Calculated bulk modulus, effective hole mass and band gap of crystals of 5 elements

PBEsol calculations performed in the unnamed code provide the bulk modulus, effective hole mass and band gap of the 8 crystals of 5 elements collected here.

| crystal | bulk modulus (GPa) | hole mass (mₑ) | band gap (eV) |
|---|---|---|---|
| BaSrCa2Sb2O (I4mm) | 44.8 | 0.188 | 0.5 |
| MgZnAlCuTe4 (I-4) | 49.2 | 0.312 | 1.3 |
| ZnBe2CdTeSe3 (Cm) | 62.8 | 0.285 | 1.6 |
| CaCu2SiSeS3 (Cm) | 67.3 | 0.649 | 1.4 |
| Al2GaIn2B3P8 (Pm) | 97.7 | 0.261 | 0.3 |
| Sr6Li2SbAsO12 (R-3) | 101.4 | 2.066 | 3.2 |
| YMgGaSnN4 (Pm) | 129.3 | 2.409 | 0.8 |
| ZrHfTiGeO8 (I-4) | 220.1 | 2.069 | 3.3 |

A higher bulk modulus is, for most entries, accompanied by a larger effective hole mass. The trend does not hold for Al2GaIn2B3P8 and MgZnAlCuTe4. Although the bulk modulus of Al2GaIn2B3P8, 97.7 GPa, is higher than that of MgZnAlCuTe4, 49.2 GPa, the effective hole mass of Al2GaIn2B3P8 (0.261 mₑ) is smaller than that of MgZnAlCuTe4 (0.312 mₑ).